Table of crystals of space group Immm that contain germanium with Young's modulus, lattice parameter b and band gap

This table holds Young's modulus, lattice parameter b and band gap of 9 crystals of space group Immm that contain germanium. None of it is measured. I calculated everything with PBEsol in the unnamed plane-wave code. With PBEsol, calculated band gaps usually come out smaller than measured.

| crystal | Young's modulus (GPa) | b (Å) | band gap (eV) |
|---|---|---|---|
| Ti2GeSnO8 | 271.1 | 6.504 | 1.54 |
| SiGeSn6O16 | 259.4 | 6.592 | 1.06 |
| SiGeSn2O8 | 292.8 | 6.366 | 1.45 |
| Ti2SiGeO8 | 336.5 | 6.322 | 1.18 |
| Mn3Fe6Si2Ge | 208.6 | 5.564 | 0.00 |
| Hf2GeSnO8 | 259.5 | 6.668 | 1.97 |
| Si3GeSn4O16 | 311.2 | 6.462 | 1.75 |
| Mn3Fe6SiGe2 | 200.0 | 5.592 | 0.00 |
| Ge3Se2S | 121.0 | 5.494 | 0.00 |

Where the band gap is larger, the lattice parameter b is mostly larger as well. One exception: SiGeSn2O8 has a larger band gap than SiGeSn6O16, 1.45 eV against 1.06 eV, but its lattice parameter b is smaller, 6.366 Å against 6.592 Å. Mean band gap: 1.49 eV for the 6 crystals that contain oxygen, 0.00 eV for the rest.